Each row holds one of 17 titanium vacancies, with its density of states near the Fermi level and maximum shift of a host atom as calculated by r2SCAN in the unnamed code.

| crystal | crystal structure | defect | DOS within 0.4 eV of the Fermi level (states/eV per atom) | max. shift of a host atom (Å) |
|---|---|---|---|---|
| TiMo | Cmmm | Ti vacancy, cell of 31 atoms | 1.03 | 0.15 |
| LuTiSi | P4/nmm | Ti vacancy, cell of 23 atoms | 0.93 | 0.12 |
| Ti6Ga2C | P4/mmm | Ti vacancy (12-fold site), cell of 35 atoms | 0.91 | 0.21 |
| Zr3Ti3SiGe2 | P-62m | Ti vacancy, cell of 26 atoms | 0.78 | 0.16 |
| Ti5Ni4P4 | I4/m | Ti vacancy (11-fold site), cell of 25 atoms | 0.67 | 0.05 |
| Ti3WSi3Ge | Pm | Ti vacancy (next to 2 Ge, 4 Si and 6 Ti), cell of 31 atoms | 0.60 | 0.20 |
| TiAlPt2 | P4/mmm | Ti vacancy, −1% biaxial strain in the (001) plane, cell of 47 atoms | 0.57 | 0.18 |
| Ti8C5 | R-3m | Ti vacancy (3-fold site), cell of 25 atoms | 0.57 | 0.09 |
| TiB | Pnma | Ti vacancy, cell of 31 atoms | 0.54 | 0.09 |
| Ti2AlC | P6_3/mmc | Ti vacancy, cell of 31 atoms | 0.50 | 0.09 |
| TiNbSiGe | Cm | Ti vacancy, cell of 31 atoms | 0.47 | 0.35 |
| Ti4Al2WC3 | R3m | Ti vacancy (site 3 of 4), cell of 39 atoms | 0.45 | 0.08 |
| Ti2InN | P6_3/mmc | Ti vacancy, cell of 31 atoms | 0.44 | 0.09 |
| Ti4Si5Ge3 | C2 | Ti vacancy (site 2 of 3), cell of 35 atoms | 0.39 | 0.19 |
| Ti5SnN6 | C2/m | Ti vacancy (site 3 of 3), cell of 23 atoms | 0.35 | 0.17 |
| Ti3CN2 | C2/m | Ti vacancy (site 1 of 4), cell of 35 atoms | 0.28 | 0.11 |
| TiTaC2 | R-3m | Ti vacancy, cell of 27 atoms | 0.21 | 0.09 |

The density of states near the Fermi level and the maximum shift of a host atom show no clear relation in this table.